# Crystals that contain hafnium: mean nearest-neighbour distance and minimum optical phonon frequency

For 9 crystals that contain hafnium, the mean nearest-neighbour distance and minimum optical phonon frequency below were computed with MACE-MPA-0 using MACE.

| crystal | structure | mean nearest-neighbour distance (Å) | min. optical phonon at Γ (cm⁻¹) |
|---|---|---|---|
| HfTaMoSi6 | P2 | 2.57 | 113 |
| CaHfPb2O6 | P4mm | 2.17 | -72 |
| HfNb2Pb3O9 | Cmmm | 2.23 | -60 |
| Hf3Ta5C8 | R-3m | 2.25 | 61 |
| ZrHfO4 | R-3m | 2.20 | 91 |
| HfTaNbC3 | I4mm | 2.24 | 124 |
| HfCrCN | P3m1 | 2.14 | 122 |
| Ca2ZrHfO6 | P4mm | 2.10 | 53 |
| HfSi5N8 | R-3m | 1.85 | 118 |

At the extremes of minimum optical phonon frequency stand HfTaNbC3 with 124 cm⁻¹ and CaHfPb2O6 with -72 cm⁻¹. These data show no clear trend of mean nearest-neighbour distance with minimum optical phonon frequency. The 4 crystals that contain oxygen have a mean minimum optical phonon frequency of 3 cm⁻¹, the others one of 108 cm⁻¹.

In the phonon table, negative values mark imaginary frequencies, and any such value means the structure is unstable in this form.